The table below gathers 15 crystals with the zinc-blende structure and gives their density of states near the Fermi level, mean nearest-neighbour distance and Fermi velocity, all calculated with PBEsol in SIESTA 5.4.2.

| crystal | DOS within 0.2 eV of the Fermi level (states/eV per atom) | mean nearest-neighbour distance (Å) | mean Fermi velocity (×10⁵ m/s) |
|---|---|---|---|
| PdO | 1.585 | 2.08 | 3.069 |
| ZrS | 1.056 | 2.46 | 3.435 |
| NbP | 1.029 | 2.40 | 3.001 |
| SnP | 0.987 | 2.67 | 4.730 |
| AgSe | 0.911 | 2.56 | 4.953 |
| NiN | 0.888 | 1.85 | 4.903 |
| CuS | 0.795 | 2.23 | 5.054 |
| NiAs | 0.792 | 2.26 | 6.656 |
| AsTe | 0.727 | 2.86 | 6.751 |
| CoN | 0.707 | 1.82 | 5.066 |
| CoGe | 0.662 | 2.25 | 4.797 |
| MnN | 0.633 | 1.83 | 1.461 |
| InS | 0.575 | 2.71 | 4.705 |
| NiGe | 0.535 | 2.28 | 7.727 |
| CoSi | 0.495 | 2.18 | 5.766 |

In this set of crystals, the density of states near the Fermi level does not appear to depend in any clear way on the mean nearest-neighbour distance. CoN has the smallest mean nearest-neighbour distance in the table (1.82 Å), and AsTe the largest (2.86 Å).